Calculations with PBE in GPAW gave the mean nearest-neighbour distance, density and minimum direct gap shown below for 11 crystals that contain nitrogen. No calculation is needed for the mean atomic mass, which follows from the formula.

| crystal | mean nearest-neighbour distance (Å) | density (g/cm³) | minimum direct gap (eV) | mean atomic mass (u) |
|---|---|---|---|---|
| Si9Ge3N16 (P1) | 1.76 | 3.7 | 3.734 | 25 |
| Sc2Al3InN6 (Amm2) | 2.06 | 4.9 | 0.937 | 31 |
| Sc2InN3 (P3m1) | 2.12 | 4.6 | 1.641 | 41 |
| AgPN2 (I-42d) | 1.85 | 6.1 | 2.551 | 42 |
| BN (wurtzite) | 1.57 | 3.5 | 8.241 | 12 |
| InAlN2 (I-42d) | 1.98 | 5.4 | 1.295 | 42 |
| AlB2N3 (Imm2) | 1.62 | 3.4 | 3.258 | 15 |
| AlIn3N4 (C2/m) | 2.20 | 7.5 | 0.758 | 53 |
| BaSrIN (R3m) | 2.93 | 5.1 | 1.648 | 91 |
| TiSi4GeN8 (I-4) | 1.78 | 3.8 | 2.591 | 25 |
| Al2GaInN4 (P-42m) | 1.96 | 5.0 | 1.745 | 37 |

Of all entries, AlIn3N4 has the highest density (7.5 g/cm³). The lowest belongs to AlB2N3 (3.4 g/cm³). Crystals with a higher mean atomic mass mostly have a higher density as well.

The tendency does not hold for BaSrIN and AgPN2. Although BaSrIN has the higher mean atomic mass, 91 u against 42 u, its density of 5.1 g/cm³ is lower than the 6.1 g/cm³ of AgPN2. The lower density of BaSrIN compared with AgPN2, despite heavier atoms, follows from a larger volume per atom: 29.996 Å³ against 11.326 Å³. Density is the ratio of mean atomic mass to volume per atom. The 5 crystals that contain indium have a mean density of 5.5 g/cm³. The others average 4.3 g/cm³. With PBE, volumes usually come out slightly above measured values, which makes densities slightly too low. Calculations of this kind say nothing about whether each crystal can be made, and some of these crystals exist only on paper.